### Calculated minimum direct gap and electron affinity of films that contain cadmium

This table holds minimum direct gap and electron affinity for 12 films that contain cadmium. The calculations used r2SCAN as implemented in VASP 6.6.1. The structures were relaxed beforehand with PBEsol.

```
crystal,crystal structure,film,minimum direct gap (eV),electron affinity (eV)
CdHg2Te3(010),Imm2,20.8 Å,0.65,4.566
Rb2CdCl4(100),I4/mmm,7.8 Å,4.20,2.485
ZnCd3Ge4N8(010),–,"14 Å, Zn at the surface",1.39,4.947
ZnCd2Te2S(11-20),P3m1,8.6 Å,1.94,3.702
CdCu2SiTe4(100),I-42m,12.2 Å,0.84,4.695
CdTe(110),zinc blende,9.2 Å,1.93,3.585
Zn3CdHgSe5(100),Imm2,6.2 Å,1.60,3.931
CdPbSeS(11-20),R3m,8.0 Å,2.25,3.262
Cd5SeS4(11-20),R3m,8.3 Å,2.05,4.135
HgCdTe2(11-20),P3m1,9.2 Å,1.52,3.904
SrCd2Sb2(11-20),P-3m1,9.4 Å,0.99,3.121
CdS(110),rock salt,13.3 Å,0.33,4.889
```

The electron affinity is largest for ZnCd3Ge4N8(010), with 4.947 eV, and smallest for Rb2CdCl4(100), with 2.485 eV. Crystals with a larger minimum direct gap mostly have a smaller electron affinity. Cd5SeS4(11-20) is an exception. Its minimum direct gap is larger than that of SrCd2Sb2(11-20) (2.05 eV against 0.99 eV), but its electron affinity is larger (4.135 eV against 3.121 eV).